Comparing crystals of two elements by band gaps

For 11 crystals of two elements, the table gives the band gaps as calculated with HSEsol. The calculations were run in VASP. The crystal structures used here were relaxed beforehand with PBE+D3(BJ). The mean atomic mass in the table is not a result of the calculations. It follows directly from the chemical formula.

\begin{tabular}{lrrr}
\hline
crystal & structure & band gap (eV) & mean atomic mass (u) \\
\hline
Sb2Se3 & Pnma & 1.2 & 96 \\
SiS2 & CdI2 type & 2.1 & 31 \\
V2O5 & P2\_1/m & 2.7 & 26 \\
ZrO2 & CdI2 type & 5.5 & 41 \\
HgSe & P3\_221 & 1.1 & 140 \\
As2Se3 & P2\_1/c & 1.5 & 77 \\
HgS & rock salt & 0.0 & 116 \\
Sb2Te3 & Pnma & 0.7 & 125 \\
GaS & R-3m & 2.3 & 51 \\
ZrCl4 & P2/c & 4.8 & 47 \\
CuCl & wurtzite & 2.3 & 49 \\
\hline
\end{tabular}

Looking at the band gap column, ZrO2 comes out on top with 5.5 eV and HgS at the bottom with 0.0 eV. The mean atomic mass mostly runs against the band gap, so that a larger band gap tends to come with a lower mean atomic mass. One exception is ZrO2 compared with V2O5: its band gap is larger, 5.5 eV against 2.7 eV, but its mean atomic mass of 41 u is higher than the 26 u of V2O5.